Crystals of space group Im-3m: formation energy and net spin moment per atom

Formation energy and net spin moment per atom were calculated for 15 crystals of space group Im-3m with PBE+U in VASP 6.6.1 and are collected below. The mean atomic mass column comes from the formula, not from the calculations.

```
crystal	mean atomic mass (u)	formation energy (eV/atom)	net moment per atom (μB)
Cs4MgCo3F12	48.0	-2.777	0.5
Gd3Ni6Ge2	88.1	-0.523	1.9
Gd3Ga2Pt6	162.0	-0.974	2.0
Ba4V3AgO12	50.1	-2.602	0.0
Gd4Ga12Pt	97.7	-0.612	0.0
Ba4Mn3WO12	54.5	-2.594	0.6
Rb4ZnNi3F12	40.6	-2.678	0.1
Eu4Ga12Ni	88.4	-0.374	0.0
Mn3NF12	25.4	-1.979	0.8
Na4ZnNi3F12	28.1	-2.603	0.1
Eu3Al2Ru6	101.5	0.032	2.1
Gd3Ni6Si2	80.0	-0.589	1.9
K4ZnNi3F12	31.3	-2.710	0.1
LiEu4B3N6	52.2	-1.241	2.0
Ba4Mn3MoO12	50.1	-2.552	0.6
```

Eu3Al2Ru6 has the highest formation energy in the table, 0.032 eV/atom. Cs4MgCo3F12 has the lowest, −2.777 eV/atom. In most rows a higher mean atomic mass goes with a higher formation energy. Exception: Cs4MgCo3F12 has the higher mean atomic mass (48.0 u vs 25.4 u for Mn3NF12), but its formation energy is lower (−2.777 eV/atom vs −1.979 eV/atom). Another exception: the mean atomic mass of Gd3Ga2Pt6 is higher than that of Gd3Ni6Ge2 (162.0 u vs. 88.1 u), yet the formation energy of Gd3Ga2Pt6 is lower (−0.974 eV/atom vs. −0.523 eV/atom). Na4ZnNi3F12 −2.603 eV/atom, K4ZnNi3F12 −2.710 eV/atom, Rb4ZnNi3F12 −2.678 eV/atom. No steady trend in formation energy down the group. The 3 crystals that contain europium average −0.528 eV/atom in formation energy. The others average −1.933 eV/atom.